### Calculated surface energy and mean nearest-neighbour distance for films that contain boron

Below you'll find surface energy and mean nearest-neighbour distance for 9 films that contain boron. These are calculated values. I used UPET with PET-OMat-S.

```
crystal,crystal structure,film,surface energy (J/m²),mean nearest-neighbour distance (Å)
ScB2(11-20),P6/mmm,6.3 Å,2.8,1.94
Ca3BN3(110),P4/mmm,10.1 Å,0.6,1.89
RuOsB4(110),Pmm2,12.2 Å,1.8,1.90
BeAlB(110),half-Heusler,3.5 Å,1.7,2.03
Ta3B2(100),P4/mbm,12.4 Å,3.1,2.18
BPC2(110),P222_1,5.7 Å,1.6,1.61
B2PN(11-20),R3m,8.6 Å,0.4,1.64
B3P2N(100),Imm2,6.0 Å,1.2,1.65
Mn2InB2(100),Cmmm,4.3 Å,2.2,2.07
```

For surface energy, Ta3B2(100) is at the top with 3.1 J/m². B2PN(11-20) is at the bottom with 0.4 J/m². There is a rough trend. A larger mean nearest-neighbour distance mostly comes with a higher surface energy. The trend breaks for Ca3BN3(110) and BPC2(110). Their mean nearest-neighbour distances are 1.89 Å and 1.61 Å, their surface energies 0.6 J/m² and 1.6 J/m². So Ca3BN3(110) has the larger mean nearest-neighbour distance but a lower surface energy. The mean surface energy is 0.7 J/m² for the 3 crystals that contain nitrogen. For all others it is 2.2 J/m².